# Calculated density of states near the Fermi level and density of crystals of space group Imm2

For 12 crystals of space group Imm2, the table gives the density of states near the Fermi level and density as calculated with PBEsol in Quantum ESPRESSO 7.5.

| crystal | DOS within 0.2 eV of the Fermi level (states/eV per atom) | density (g/cm³) |
|---|---|---|
| CoPdPt | 0.89 | 14.723 |
| Cu4Au3 | 0.27 | 14.487 |
| NiPtMo | 0.67 | 14.368 |
| VNiPt | 0.79 | 13.345 |
| HfNb2CN2 | 0.31 | 10.132 |
| Ti2Mo2CN3 | 0.36 | 7.249 |
| Ti2NbCN2 | 0.36 | 6.383 |
| Ti2VCN2 | 0.45 | 5.637 |
| NbSi2Ge2C | 0.38 | 4.843 |
| Si2Ge2SnC | 0.24 | 4.840 |
| Al3Ga2AsN4 | 0.13 | 4.576 |
| CaMgCuO3 | 0.12 | 4.384 |

The density ranges from 4.384 g/cm³ for CaMgCuO3 to 14.723 g/cm³ for CoPdPt. Crystals with a higher density of states near the Fermi level mostly have a higher density as well. Ti2VCN2 and Cu4Au3 run against this tendency. Ti2VCN2 has the higher density of states near the Fermi level, 0.45 states/eV per atom against 0.27 states/eV per atom, but its density, 5.637 g/cm³, is lower than the 14.487 g/cm³ of Cu4Au3.